# Table of gap between filled and empty levels and defect formation energy for point defects in crystals that contain molybdenum

The gap between filled and empty levels and defect formation energy of 9 point defects in crystals that contain molybdenum are given below. These values come from calculations with rVV10 in VASP 6.6.1.

<table>
<tr><th>crystal</th><th>crystal structure</th><th>defect</th><th>gap between filled and empty levels (eV)</th><th>defect formation energy (eV)</th></tr>
<tr><td>WMo3Te4Se4</td><td>P3m1</td><td>W interstitial, cell of 37 atoms</td><td>0.00</td><td>3.514</td></tr>
<tr><td>Mo2TeSeS2</td><td>P3m1</td><td>Mo vacancy (site 4 of 4), cell of 35 atoms</td><td>0.00</td><td>4.780</td></tr>
<tr><td>Mo2TeS3</td><td>P3m1</td><td>S vacancy (site 2 of 3), cell of 23 atoms</td><td>0.00</td><td>3.300</td></tr>
<tr><td>Mo2Te3S</td><td>P3m1</td><td>S vacancy, cell of 23 atoms</td><td>0.00</td><td>3.458</td></tr>
<tr><td>MoSeS</td><td>P-6m2</td><td>Mo vacancy (next to 6 Se), cell of 23 atoms</td><td>0.00</td><td>4.434</td></tr>
<tr><td>MoTeS</td><td>P3m1</td><td>S vacancy (site 3 of 4), cell of 35 atoms</td><td>0.00</td><td>3.162</td></tr>
<tr><td>WMo3Te8</td><td>Imm2</td><td>Te vacancy (site 3 of 4), cell of 23 atoms</td><td>0.13</td><td>2.671</td></tr>
<tr><td>Mo4Te5Se3</td><td>Cm</td><td>Se vacancy (site 2 of 3), cell of 23 atoms</td><td>0.16</td><td>2.974</td></tr>
<tr><td>W3MoTeSe7</td><td>Cm</td><td>Se vacancy (site 5 of 7), cell of 23 atoms</td><td>0.45</td><td>2.966</td></tr>
</table>

The defect formation energy ranges from 2.671 eV for the Te vacancy in WMo3Te8 to 4.780 eV for the Mo vacancy in Mo2TeSeS2. So the Mo vacancy in Mo2TeSeS2 has the highest value, and the Te vacancy in WMo3Te8 has the lowest. A tendency appears when we sort by the gap between filled and empty levels. As the gap between filled and empty levels becomes larger, the defect formation energy mostly becomes lower. The Se vacancy in Mo4Te5Se3 and the Te vacancy in WMo3Te8 run against this tendency. Although the Se vacancy in Mo4Te5Se3 has the larger gap between filled and empty levels (0.16 eV, compared with 0.13 eV for the Te vacancy in WMo3Te8), its defect formation energy of 2.974 eV is higher than the 2.671 eV of the Te vacancy in WMo3Te8. All defects here carry no charge. The energies refer to exchange of atoms with the pure elements.